The table below lists band gap and effective electron mass for 6 crystals of four elements, calculated with RPBE in VASP 6.6.1. These calculations start from structures relaxed earlier with PBEsol.

```
crystal	structure	band gap (eV)	electron mass (mₑ)
Pb5Te2Se2S	R3m	0.5	0.1
BaSrHf2O6	P4/mmm	3.8	0.5
BaSrZr2O6	P4/mmm	3.4	0.5
CsTiCuN2	P-4m2	0.6	0.6
BaSrTi2O6	P4/mmm	1.8	0.6
Ba3HfTi2O9	P4mm	1.8	0.7
```

There is no clear link between band gap and effective electron mass in this set. The 3 crystals that contain titanium have a mean effective electron mass of 0.6 mₑ, the others one of 0.4 mₑ. The effective electron mass is largest for Ba3HfTi2O9, with 0.7 mₑ, and smallest for Pb5Te2Se2S, with 0.1 mₑ.